## Calculated defect formation energy, maximum shift of a host atom and density of states near the Fermi level for point defects in crystals that contain niobium

We ran PBE calculations in VASP for 12 point defects in crystals that contain niobium. The table shows the resulting defect formation energy, maximum shift of a host atom and density of states near the Fermi level.

```
crystal,crystal structure,defect,defect formation energy (eV),max. shift of a host atom (Å),DOS within 0.4 eV of the Fermi level (states/eV per atom)
Ba2NbSnO6,P4/mmm,"O vacancy (next to 2 Sn), cell of 29 atoms",2.837,0.146,0.07
NbWB4,P-6m2,"B vacancy (site 5 of 6), cell of 47 atoms",-0.252,0.078,0.21
Hf2TaNbC4,P2/m,"Hf-on-Nb antisite, cell of 32 atoms",-0.781,0.025,0.27
BaSrNb2O6,Fm-3m,"Sr interstitial, cell of 31 atoms",6.236,1.251,0.27
TaNb2N3,P-6m2,"N vacancy (next to 3 Nb and 3 Ta), cell of 23 atoms",4.510,0.015,0.28
TiTaNbC3,P3m1,"N interstitial, cell of 25 atoms",3.652,0.169,0.31
Nb2AlC,P6_3/mmc,"Al-on-C antisite, −0.75% biaxial strain in the (0001) plane, cell of 32 atoms",6.006,0.190,0.38
ZrNbN2,P-6m2,"Zr-on-Nb antisite, cell of 36 atoms",-1.125,0.046,0.38
NbC,I4/mmm,"C vacancy, +1.6% biaxial strain in the (001) plane, cell of 31 atoms",-1.065,0.149,0.39
HfNb3Al2C2,P3m1,"Al vacancy (next to 6 Al and 6 Nb), cell of 31 atoms",3.041,0.077,0.41
Nb2GaC,P6_3/mmc,"C vacancy, cell of 31 atoms",2.593,0.031,0.49
TaNb3,Fm-3m,"H interstitial, cell of 33 atoms",-0.403,0.082,1.30
```

The O vacancy in Ba2NbSnO6 has the lowest density of states near the Fermi level of all entries. The H interstitial in TaNb3 has the highest density of states near the Fermi level. Knowing the defect formation energy of a crystal in this table does not help you guess its density of states near the Fermi level.